### Films that contain rhodium: work function, mean nearest-neighbour distance and density of states near the Fermi level

I calculated the work function, mean nearest-neighbour distance and density of states near the Fermi level of 12 films that contain rhodium with PBE, using VASP, and the values are collected in the table below.

| crystal | crystal structure | film | work function (eV) | mean nearest-neighbour distance (Å) | DOS within 0.2 eV of the Fermi level (states/eV per atom) |
|---|---|---|---|---|---|
| Rh3IrSi4(010) | – | 9 Å, Ir at the surface | 4.715 | 2.384 | 0.3 |
| RhRuO4(001) | P2_1/c | 5.1 Å | 5.366 | 1.891 | 0.5 |
| RhIrO4(010) | Cmmm | 9.7 Å | 6.223 | 1.969 | 0.7 |
| TiAlRh2(110) | – | 8 Å, Ti at the surface | 4.629 | 2.575 | 0.8 |
| RhRu(0001) | – | 9 Å, Rh at the surface | 5.110 | 2.631 | 1.3 |
| Co2Rh3Re5(110) | – | 10 Å, Co at the surface | 4.652 | 2.558 | 1.3 |
| RhRe(110) | P4/mmm | 3.8 Å | 4.879 | 2.487 | 1.3 |
| Rh3W(0001) | P6_3/mmc | 6.6 Å | 5.197 | 2.636 | 1.4 |
| CuRh(11-20) | WC type | 6.7 Å | 4.596 | 2.549 | 1.5 |
| Pt2Rh(0001) | – | 14 Å, Pt at the surface | 5.580 | 2.740 | 2.0 |
| Pt3Rh2(001) | – | 10 Å, Rh at the surface | 5.159 | 2.712 | 2.1 |
| Pd5Rh2(001) | – | 14 Å, Rh at the surface | 5.175 | 2.731 | 2.2 |

I get the largest work function for RhIrO4(010) (6.223 eV) and the smallest work function for CuRh(11-20) (4.596 eV). There is no pattern I can make out linking mean nearest-neighbour distance to work function for these crystals.